We look at 12 crystals that contain hydrogen. Their formation energy and band gap were calculated with PBE. The code was Quantum ESPRESSO. Mean atomic mass comes from the formula alone. No calculation is needed.

| crystal | structure | formation energy (eV/atom) | band gap (eV) | mean atomic mass (u) |
|---|---|---|---|---|
| ZnAg2SnH8 | P3m1 | 0.46 | 0.0 | 34 |
| V4HCl | P-1 | 0.06 | 0.0 | 40 |
| SrLiTiH6 | F-43m | -0.20 | 0.0 | 16 |
| SrMgH4 | P4/mmm | -0.24 | 0.0 | 19 |
| CaMgH4 | P2_1/m | -0.36 | 2.4 | 11 |
| Na2SbH2I | Pm | -0.40 | 0.5 | 49 |
| ZrHfH4 | C2/m | -0.52 | 0.0 | 46 |
| Na2AsH2Cl | Pm | -0.59 | 0.2 | 26 |
| NaCuH2O2 | P-4m2 | -0.84 | 0.0 | 20 |
| Na4HI3 | Pm-3m | -0.97 | 2.9 | 59 |
| K2HCl | R-3m | -1.09 | 3.7 | 29 |
| Li2HIO | Pnma | -1.50 | 4.3 | 32 |

As a rule, a larger band gap comes with a lower formation energy. The rule is not strict. The tendency does not hold for CaMgH4 and NaCuH2O2. The band gap is 2.4 eV for CaMgH4 and 0.0 eV for NaCuH2O2. The formation energy is -0.36 eV/atom for CaMgH4 and -0.84 eV/atom for NaCuH2O2, so higher for CaMgH4. The highest formation energy in the table belongs to ZnAg2SnH8. The lowest belongs to Li2HIO.

The band gaps here come from PBE. Such gaps are usually smaller than measured ones.